The table lists the distance to the site's neighbours and substitution energy of 14 point defects in crystals that contain tantalum, calculated with SevenNet-0 in SevenNet 0.13.0.

| crystal | crystal structure | defect | mean distance to neighbours (Å) | substitution energy (eV) |
|---|---|---|---|---|
| Hf2Ta3NbC6 | Pm | B-doped, cell of 24 atoms | 2.3124 | 0.44 |
| ScTaO4 | I-4m2 | Cl-doped, cell of 30 atoms | 2.5280 | 2.94 |
| Ba2ScTaO6 | Amm2 | Cl-doped, cell of 30 atoms | 2.5022 | 2.61 |
| TaN | WC type | Hf-doped, cell of 36 atoms | 2.2530 | −0.96 |
| TaNbN2 | P-6m2 | W-doped, cell of 32 atoms | 2.2543 | 2.11 |
| TaNbAl2O8 | Cm | Ge-doped, cell of 36 atoms | 1.9281 | 4.40 |
| Ta2Si | I4/mcm | As-doped, cell of 24 atoms | 2.6767 | 0.55 |
| TaWN2 | Pmm2 | Ti-doped, cell of 32 atoms | 2.1998 | −1.53 |
| Ta5Si3 | I4/mcm | Ga-doped, cell of 32 atoms | 2.7962 | 0.77 |
| ZrTa2C3 | P-3m1 | Ti-doped, cell of 24 atoms | 2.2673 | 0.10 |
| TaV2 | cubic Laves | W-doped, cell of 24 atoms | 2.9526 | −0.22 |
| TaNbC2 | Pmm2 | O-doped, cell of 32 atoms | 2.3545 | −2.78 |
| TaAlO4 | Cmmm | Zn-doped, cell of 24 atoms | 2.1185 | 5.41 |
| Zr2Ta5C7 | R-3m | B-doped, cell of 42 atoms | 2.2913 | −0.18 |

Across the table, the distance to the site's neighbours spans from 1.9281 Å for Ge-doped TaNbAl2O8 up to 2.9526 Å for W-doped TaV2. In this table, the substitution energy and the distance to the site's neighbours show no clear relation. The 4 crystals that contain niobium have a mean distance to the site's neighbours of 2.2123 Å, compared with 2.4586 Å for the others.